Mean nearest-neighbour distance and density of crystals that contain mercury

The table lists the mean nearest-neighbour distance and density of 11 crystals that contain mercury, calculated with HSE06 in the unnamed code.

| crystal | structure | mean nearest-neighbour distance (Å) | density (g/cm³) |
|---|---|---|---|
| ZnCdHgO3 | C2/m | 2.075 | 8.8 |
| Zn2HgO3 | R-3m | 2.050 | 8.6 |
| HgSe | wurtzite | 2.674 | 7.9 |
| Ca2MgHg3O6 | C2/m | 2.042 | 6.9 |
| Hg3PbS4 | P-43m | 2.611 | 6.9 |
| HgCdSe2 | Cm | 2.664 | 6.7 |
| CaHgO2 | R-3m | 2.061 | 6.5 |
| InHgPSe | R3m | 2.541 | 6.5 |
| Mg2Hg3Te5 | I-4m2 | 2.815 | 6.2 |
| CdHgS2 | Pna2_1 | 2.550 | 6.1 |
| CdHgC2N4 | R-3m | 1.520 | 5.9 |

In these results, density and mean nearest-neighbour distance did not appear to be related in any clear way. The 4 crystals that contain oxygen had a mean density of 7.7 g/cm³, the others one of 6.6 g/cm³.